Crystals that contain bismuth and their calculated band gaps

Table 1 gives calculated values of band gaps for 8 crystals that contain bismuth. The calculations used LDA and were run in GPAW 26.7.0. The geometries used here come from an earlier relaxation with rev-vdW-DF2. The mean atomic mass is not a calculated result. It follows directly from the chemical formula.

```
crystal            mean atomic mass (u)  band gap (eV)
InCuBi (I4mm)                       129            0.0
GaGe2BiTe5 (P3m1)                   118            0.0
AuBiNF (P3m1)                       110            0.5
ScGe2BiSe5 (P3m1)                    88            0.0
AgBiNF (P3m1)                        87            1.0
AgBiHN (R3m)                         83            0.4
CuBiNF (P3m1)                        76            0.5
LiBiNF (P3m1)                        62            1.4
```

Consider the series CuBiNF 0.5 eV, AgBiNF 1.0 eV, AuBiNF 0.5 eV, in which one element descends a group of the periodic table. The band gap follows no single direction from member to member. In most cases, a higher mean atomic mass goes with a smaller band gap. The trend does not hold for AuBiNF relative to AgBiHN. The mean atomic mass is higher for AuBiNF (110 u) than for AgBiHN (83 u). The band gap of AuBiNF (0.5 eV) is nonetheless larger than that of AgBiHN (0.4 eV). Averaged over the 5 crystals that contain nitrogen, the band gap is 0.8 eV. For the rest of the table the mean is 0.0 eV. A similar mean atomic mass does not imply a similar band gap. ScGe2BiSe5 and AgBiNF have mean atomic masses of 88 u and 87 u but band gaps of 0.0 eV and 1.0 eV. Band gaps calculated with LDA are usually smaller than measured ones. Such results say nothing about whether each crystal can actually be made. Some of the crystals have so far been described only on paper.